## Table of ionisation energy, minimum direct gap and electron affinity for films that contain oxygen

This table gives calculated values of the ionisation energy, minimum direct gap and electron affinity for 9 films that contain oxygen. The calculations were carried out with PBEsol in VASP.

| crystal | crystal structure | film | ionisation energy (eV) | minimum direct gap (eV) | electron affinity (eV) |
|---|---|---|---|---|---|
| In2O3(010) | Pbcn | 5.5 Å | 6.3 | 0.677 | 5.671 |
| Cd2SnO4(010) | – | 10 Å, Cd at the surface | 5.9 | 0.675 | 5.269 |
| IrWO4(100) | P-42_1m | 9.2 Å | 5.4 | 0.276 | 5.140 |
| In4Te3O3(010) | Cm | 6.3 Å | 5.5 | 0.616 | 4.881 |
| TiO2(001) | rutile | 4.4 Å | 5.4 | 1.437 | 4.016 |
| ZrSiO4(110) | I4_1/amd | 4.7 Å | 7.8 | 4.034 | 3.855 |
| Sc2BiBrO4(101) | P4/mmm | 10.8 Å | 5.6 | 2.666 | 2.959 |
| HfSiO4(100) | Pmn2_1 | 8.9 Å | 5.7 | 3.160 | 2.561 |
| HfO2(001) | P4_2/mnm | 9.6 Å | 6.0 | 4.014 | 2.068 |

Crystals with a larger minimum direct gap tend to have a smaller electron affinity, although the relation is not strict. A case that does not fit is that of In2O3(010) and IrWO4(100). The minimum direct gap is 0.677 eV for In2O3(010) and 0.276 eV for IrWO4(100), and the electron affinity is 5.671 eV and 5.140 eV, so the crystal with the larger minimum direct gap here has the larger electron affinity.

Another case that runs against the tendency involves ZrSiO4(110) and HfSiO4(100). The minimum direct gap is larger for ZrSiO4(110), at 4.034 eV, than for HfSiO4(100), at 3.160 eV, whereas the electron affinity is larger for ZrSiO4(110) (3.855 eV) than for HfSiO4(100) (2.561 eV). In this set, ZrSiO4(110) stands at the top in minimum direct gap, with 4.034 eV, and IrWO4(100) at the bottom, with 0.276 eV. The crystals ZrSiO4(110) and HfO2(001) have nearly the same minimum direct gap (4.034 eV and 4.014 eV), but clearly different values of electron affinity (3.855 eV and 2.068 eV).